**Calculated defect formation energy, outward shift of the neighbours and maximum shift of a host atom of point defects in crystals that contain germanium**

For this exercise, 10 point defects in crystals that contain germanium were calculated with PET-OMat-S in UPET, and the table gives their defect formation energy, outward shift of the neighbours and maximum shift of a host atom.

| crystal | crystal structure | defect | defect formation energy (eV) | mean outward shift of neighbours (Å) | max. shift of a host atom (Å) |
|---|---|---|---|---|---|
| ZnGeP2 | I-42d | P-on-Ge antisite, cell of 32 atoms | 0.885 | -0.10 | 0.11 |
| SiGe | Imm2 | Ge-on-Si antisite, cell of 32 atoms | 0.188 | 0.04 | 0.05 |
| Si7Ge | P-43m | Si vacancy (next to 4 Si), cell of 31 atoms | 3.499 | -0.35 | 0.45 |
| Si6GeC5 | Cm | C-on-Si antisite (site 3 of 6), cell of 36 atoms | 3.140 | -0.24 | 0.25 |
| Si2GeSnC2 | P3m1 | Sn-on-C antisite (next to 3 Si and 1 Sn), cell of 24 atoms | 0.626 | 0.35 | 0.36 |
| Fe6Ge2B | P-62m | Fe-on-Ge antisite, cell of 27 atoms | 0.840 | 0.01 | 0.18 |
| Ge3Sn | P-4m2 | Sn vacancy, cell of 31 atoms | 2.029 | -0.45 | 0.53 |
| WGe2 | I4/mmm | W-on-Ge antisite, cell of 27 atoms | 1.935 | -0.02 | 0.06 |
| Si9Ge2C | P3m1 | Si-on-Ge antisite (site 2 of 2), cell of 48 atoms | -0.140 | -0.03 | 0.04 |
| Co4Si3Ge | R3 | Si-on-Ge antisite, cell of 32 atoms | -0.953 | -0.03 | 0.04 |

On the whole, a higher defect formation energy goes with a larger maximum shift of a host atom in this table. Not every pair follows this. Although the W-on-Ge antisite in WGe2 has a higher defect formation energy than the Sn-on-C antisite in Si2GeSnC2 (1.935 eV against 0.626 eV), its maximum shift of a host atom is smaller (0.06 Å against 0.36 Å).

The defect energies assume that atoms are exchanged with the pure elements, and the defects carry no charge.